## Table of longitudinal speed of sound and shear modulus for crystals of space group Cm

For 14 crystals of space group Cm, the table gives the longitudinal speed of sound and shear modulus as calculated with PET-OMAD-S in UPET. The mean atomic mass follows from the chemical formula alone and did not need any calculation.

```json
[
  {"crystal": "In3SbTe5Se", "longitudinal speed of sound (km/s)": 2.709, "mean atomic mass (u)": 118.3, "shear modulus (GPa)": 10.36},
  {"crystal": "GeSn2Te3Se", "longitudinal speed of sound (km/s)": 3.076, "mean atomic mass (u)": 110.3, "shear modulus (GPa)": 17.80},
  {"crystal": "In2CdSnSb4", "longitudinal speed of sound (km/s)": 3.493, "mean atomic mass (u)": 118.5, "shear modulus (GPa)": 19.98},
  {"crystal": "Mg6BiSb3", "longitudinal speed of sound (km/s)": 3.828, "mean atomic mass (u)": 72.0, "shear modulus (GPa)": 18.01},
  {"crystal": "MgZnAu2Pt8", "longitudinal speed of sound (km/s)": 3.887, "mean atomic mass (u)": 170.4, "shear modulus (GPa)": 54.12},
  {"crystal": "AlGaIn2Sb2As2", "longitudinal speed of sound (km/s)": 3.997, "mean atomic mass (u)": 90.0, "shear modulus (GPa)": 25.05},
  {"crystal": "Mg4TeSe3", "longitudinal speed of sound (km/s)": 4.175, "mean atomic mass (u)": 57.7, "shear modulus (GPa)": 12.56},
  {"crystal": "Ta2SbPS2", "longitudinal speed of sound (km/s)": 4.320, "mean atomic mass (u)": 96.5, "shear modulus (GPa)": 52.91},
  {"crystal": "AlGa3SbAs3", "longitudinal speed of sound (km/s)": 4.615, "mean atomic mass (u)": 72.8, "shear modulus (GPa)": 34.93},
  {"crystal": "Ga3InN4", "longitudinal speed of sound (km/s)": 6.549, "mean atomic mass (u)": 47.5, "shear modulus (GPa)": 80.99},
  {"crystal": "Y2AlGa3N6", "longitudinal speed of sound (km/s)": 6.603, "mean atomic mass (u)": 41.5, "shear modulus (GPa)": 59.14},
  {"crystal": "W2MoSi5Ge", "longitudinal speed of sound (km/s)": 6.771, "mean atomic mass (u)": 75.2, "shear modulus (GPa)": 159.71},
  {"crystal": "Si4Ge2SnC3", "longitudinal speed of sound (km/s)": 7.077, "mean atomic mass (u)": 41.2, "shear modulus (GPa)": 75.69},
  {"crystal": "HfNb5C3N3", "longitudinal speed of sound (km/s)": 7.216, "mean atomic mass (u)": 60.1, "shear modulus (GPa)": 148.55}
]
```

Looking at the shear modulus column, the highest value belongs to W2MoSi5Ge (159.71 GPa) and the lowest to In3SbTe5Se (10.36 GPa). On the whole, the longitudinal speed of sound is higher where the shear modulus is higher. In2CdSnSb4 goes against this tendency. Its shear modulus is higher than that of Mg4TeSe3 (19.98 GPa against 12.56 GPa), yet its longitudinal speed of sound, 3.493 km/s, is lower than the 4.175 km/s of Mg4TeSe3.